**Films with (110) faces: computed band gap, ionisation energy and electron affinity**

Each row is one of 11 films with (110) faces. The columns hold the band gap, ionisation energy and electron affinity. We calculated them in GPAW 26.7.0 with HSE06@PBE. Before these calculations, the structures had been relaxed with r2SCAN.

| crystal | crystal structure | film | band gap (eV) | ionisation energy (eV) | electron affinity (eV) |
|---|---|---|---|---|---|
| CdSe(110) | zinc blende | 8.7 Å | 2.099 | 6.3 | 4.18 |
| GaP(110) | zinc blende | 9.6 Å | 1.649 | 5.8 | 4.11 |
| BeS(110) | zinc blende | 20.7 Å | 3.846 | 7.1 | 3.22 |
| CaBrCl(110) | P2/m | 14.2 Å | 5.892 | 7.8 | 1.90 |
| GaAs(110) | zinc blende | 10.2 Å | 1.368 | 5.3 | 3.91 |
| BAs(110) | zinc blende | 16.9 Å | 1.063 | 5.4 | 4.36 |
| BeSiAs2(110) | I-42d | 7.5 Å | 1.161 | 5.6 | 4.42 |
| Cs2Te3(110) | Cmc2_1 | 20.6 Å | 1.324 | 4.4 | 3.11 |
| SrCl2(110) | fluorite | 7.3 Å | 5.586 | 7.0 | 1.37 |
| ZrSeS(110) | Imma | 10.7 Å | 1.577 | 6.3 | 4.70 |
| LaSO(110) | Cmce | 8.0 Å | 3.018 | 4.4 | 1.37 |

In most cases a larger band gap goes with a smaller electron affinity. The tendency does not always hold. For CdSe(110) the band gap is 2.099 eV, for Cs2Te3(110) it is 1.324 eV. The electron affinity of CdSe(110) is 4.18 eV, which is larger than the 3.11 eV of Cs2Te3(110). The same happens with ZrSeS(110) and BAs(110). ZrSeS(110) has a larger band gap than BAs(110) (1.577 eV vs. 1.063 eV). But the electron affinity of ZrSeS(110) is larger: 4.70 eV vs. 4.36 eV. The 3 crystals that contain arsenic have a mean electron affinity of 4.23 eV. For the others the mean is 3.00 eV.